## Computed band gaps for a set of crystals that contain phosphorus

Here we look at 12 crystals that contain phosphorus. Their band gaps, as listed below, are results of calculations with G0W0@PBEsol, performed in VASP 6.6.1. Before these calculations were made, the structures were relaxed with PBEsol. The mean atomic mass is included for comparison. It is fixed by the formula and is not a computed result.

| crystal | structure | mean atomic mass (u) | band gap (eV) |
|---|---|---|---|
| LiPF6 | R-3 | 19.0 | 13.018 |
| BP | wurtzite | 20.9 | 1.620 |
| GaB2PN2 | P3m1 | 25.1 | 1.683 |
| B3AsP2 | P3m1 | 28.2 | 1.659 |
| AlP | wurtzite | 29.0 | 2.761 |
| CaMg2P2 | P-3m1 | 30.1 | 2.282 |
| Al2AsP | R3m | 40.0 | 2.003 |
| AlGa3P4 | P3m1 | 45.0 | 2.081 |
| AlBSbP | P3m1 | 47.6 | 1.187 |
| Al4SbAs2P | Pm | 51.3 | 1.563 |
| AlGa2SbP2 | I-4m2 | 58.4 | 1.182 |
| GaInAsP | I2_12_12_1 | 72.6 | 1.003 |

Of the crystals in the table, LiPF6 has the largest band gap, 13.018 eV, and GaInAsP has the smallest, 1.003 eV. There is a general tendency for the mean atomic mass to be lower where the band gap is larger. The trend does not hold for CaMg2P2 and BP. Although the band gap of CaMg2P2 is larger (2.282 eV compared with 1.620 eV), its mean atomic mass of 30.1 u is higher than the 20.9 u of BP.